### Computed values of minimum direct gap and mean nearest-neighbour distance for crystals that contain oxygen

Listed here are 9 crystals that contain oxygen together with their minimum direct gap and mean nearest-neighbour distance, each value having been calculated at the r2SCAN level in the unnamed plane-wave code.

| crystal | structure | minimum direct gap (eV) | mean nearest-neighbour distance (Å) |
|---|---|---|---|
| K2CO3 | P6_3/mmc | 4.1 | 1.7840 |
| LuTaO4 | Pc | 4.2 | 1.9523 |
| Ba4Zr5PbO15 | Cmmm | 3.9 | 2.2678 |
| InCuC2O6 | R-3 | 0.7 | 1.4713 |
| LaGa2BiO6 | P-3m1 | 3.1 | 2.0118 |
| LiGaO2 | Pna2_1 | 4.0 | 1.8744 |
| MgTiO3 | R3c | 4.1 | 1.8885 |
| AlInCu2O4 | C2/m | 1.5 | 1.8882 |
| Zr2GeSnO8 | I-42m | 3.4 | 1.9461 |

At the upper end of the range of minimum direct gaps stands LuTaO4 with 4.2 eV, and at the lower end InCuC2O6 with 0.7 eV. The minimum direct gap and the mean nearest-neighbour distance show no evident connection across these crystals.